# Computed change in volume per atom, distance to the site's neighbours and substitution energy for magnesium-doped crystals

Calculations with PET-MAD-S 1.6, run in UPET 0.3.1, provide the change in volume per atom, distance to the site's neighbours and substitution energy of the 20 magnesium-doped crystals below.

```
crystal      crystal structure                      defect  change in volume (%)  mean distance to neighbours (Å)  substitution energy (eV)
Sc3InN4                   Cmmm  Mg-doped, cell of 32 atoms                  -1.2                           2.2756                      -1.8
NaNO3                     R-3c  Mg-doped, cell of 40 atoms                  -3.3                           2.1147                      -1.3
Zn8Ag5                   I-43m  Mg-doped, cell of 26 atoms                   0.9                           2.8755                      -0.3
GaIn2SbAs2                P3m1  Mg-doped, cell of 24 atoms                  -0.9                           2.6235                      -0.3
Pd5GeSn                 P4/mmm  Mg-doped, cell of 28 atoms                  -0.6                           2.8301                      -0.2
AlGa2In5Sb8               Amm2  Mg-doped, cell of 32 atoms                   0.9                           2.7818                      -0.2
GaInAs2                  P-4m2  Mg-doped, cell of 32 atoms                  -0.6                           2.5684                      -0.1
AlGaIn2Sb4                Pmm2  Mg-doped, cell of 32 atoms                  -0.3                           2.7720                      -0.1
CaHgBi            half-Heusler  Mg-doped, cell of 24 atoms                   0.7                           3.1431                       0.0
CsBi2              cubic Laves  Mg-doped, cell of 24 atoms                   1.1                           3.1738                       0.0
InPd3                   I4/mmm  Mg-doped, cell of 32 atoms                  -0.5                           2.8159                       0.2
LiNi2P2                 I4/mmm  Mg-doped, cell of 25 atoms                   0.6                           2.9070                       0.3
NaYS2                     R-3m  Mg-doped, cell of 28 atoms                  -3.3                           2.7453                       0.5
Al2AsP                     R3m  Mg-doped, cell of 28 atoms                   1.2                           2.5288                       0.7
Sc2C                 CdI2 type  Mg-doped, cell of 27 atoms                   0.0                           2.3482                       0.8
MoP                    WC type  Mg-doped, cell of 36 atoms                   1.0                           2.5264                       1.1
NaHF2                   I4/mcm  Mg-doped, cell of 32 atoms                  -1.9                           2.1966                       1.2
ScCo3B2                 P6/mmm  Mg-doped, cell of 36 atoms                  -0.3                           2.8502                       1.6
TiTaMo2                Heusler  Mg-doped, cell of 32 atoms                   0.0                           2.7997                       2.1
Sc2GaN3                 Cmc2_1  Mg-doped, cell of 36 atoms                  -0.7                           2.2075                       2.7
```

The substitution energy ranges from -1.8 eV for Mg-doped Sc3InN4 to 2.7 eV for Mg-doped Sc2GaN3. In these crystals, the substitution energy does not follow the change in volume per atom in any clear way. Among the crystals that contain indium, 6 in number, the substitution energy averages -0.4 eV. Among the rest it averages 0.7 eV. Each defect is neutral, and its energy counts atoms as exchanged with the pure elements.